This table collects the densities of states near the Fermi level of 6 crystals that contain tin. The values come from AM05+SOC calculations carried out in VASP. The structures used here are those obtained by relaxation with PBE. The mean atomic mass follows directly from each formula and is not a calculated quantity.

```
crystal	structure	mean atomic mass (u)	DOS within 0.2 eV of the Fermi level (states/eV per atom)
GeSn	R-3m	96	0.18
Sn5C	P3m1	101	0.29
SnPbSbP	R3m	120	0.43
SnPbAsP	R3m	108	0.45
SnPbBiP	R3m	141	0.47
GeSn	NiAs type	96	0.51
```

Knowing the density of states near the Fermi level of a crystal in this table says little about its mean atomic mass. At the two ends of the range in density of states near the Fermi level stand GeSn (NiAs type), with 0.51 states/eV per atom, and GeSn (R-3m), with 0.18 states/eV per atom. For the 3 entries that contain lead, the mean density of states near the Fermi level comes to 0.45 states/eV per atom. For the rest it is 0.33 states/eV per atom.